This page collects calculated basal-plane phonon-limited resistivity at 300 K and mean nearest-neighbour distance for 9 crystals of space group P3m1. The calculations used r2SCAN as implemented in the unnamed code.

```
crystal     basal-plane phonon-limited resistivity at 300 K (μΩ cm)  mean nearest-neighbour distance (Å)
InAg2Au                                                         8.8                               2.9056
NbVBC                                                          14.6                               1.9726
Ti3NbAl2N2                                                     20.5                               2.2741
NiTeSe                                                         23.0                               2.4722
Ti3VAl2N2                                                      25.0                               2.2316
TaVC                                                           25.1                               2.0894
AlGa2AsN2                                                      32.1                               2.0048
HfMoPC                                                         49.6                               2.3196
TaMoAsC                                                        85.2                               2.3299
```

Across the table the mean nearest-neighbour distance ranges from 1.9726 Å for NbVBC to 2.9056 Å for InAg2Au. The basal-plane phonon-limited resistivity at 300 K and the mean nearest-neighbour distance show no clear relation in this table.